# Calculated work function and density of states near the Fermi level of sheets that contain tantalum

Below are PBE+SOC values of work function and density of states near the Fermi level for 7 sheets that contain tantalum, all calculated with GPAW. Before the property calculations, each structure was relaxed with PBEsol.

| crystal | work function (eV) | DOS within 0.2 eV of the Fermi level (states/eV per atom) |
|---|---|---|
| TaMoTe4 | 4.871 | 0.68 |
| TaMoSe4 | 5.385 | 0.58 |
| Ta2NiS4 | 5.598 | 0.53 |
| TaMoS4 | 5.940 | 0.45 |
| LiTa2S4 | 5.734 | 0.36 |
| NaTa2S4 | 5.682 | 0.36 |
| Ta2AgS4 | 5.612 | 0.34 |

A higher density of states near the Fermi level mostly goes with a smaller work function, though not in every case. Compared with Ta2AgS4, TaMoS4 has a higher density of states near the Fermi level (0.45 states/eV per atom versus 0.34 states/eV per atom) and yet a larger work function (5.940 eV versus 5.612 eV). For the 3 crystals that contain molybdenum, the mean density of states near the Fermi level comes to 0.57 states/eV per atom. The other crystals average 0.40 states/eV per atom.